Results for crystals of space group F-43m: longitudinal speed of sound, Young's modulus, volume per atom and band gap

In the unnamed code, we ran r2SCAN calculations on 8 crystals of space group F-43m. The table holds the resulting longitudinal speed of sound, Young's modulus, volume per atom and band gap.

```
crystal    longitudinal speed of sound (km/s)  Young's modulus (GPa)  volume per atom (Å³)  band gap (eV)
PtTeS                                   3.288                  64.84                  25.2           0.80
CsLiMoO4                                4.055                  36.64                  21.3           4.91
MnCoIrGe                                5.150                 212.07                  13.0           0.00
TaRuWMo                                 5.495                 325.99                  15.7           0.00
MgZnIn4O8                               6.149                 169.68                  12.7           2.23
Mg4SiGeO8                               9.233                 290.37                   9.7           4.82
Mg4TiSiO8                               9.274                 252.13                  10.0           5.16
Si7SnC8                                10.730                 414.44                  11.0           1.74
```

- Of all crystals in the table, Si7SnC8 has the highest Young's modulus (414.44 GPa), and CsLiMoO4 has the lowest Young's modulus (36.64 GPa).
- Crystals with a higher longitudinal speed of sound tend to have a higher Young's modulus as well.
- One exception is Mg4TiSiO8, whose longitudinal speed of sound of 9.274 km/s is higher than the 5.495 km/s of TaRuWMo, whilst its Young's modulus, 252.13 GPa, is lower than 325.99 GPa.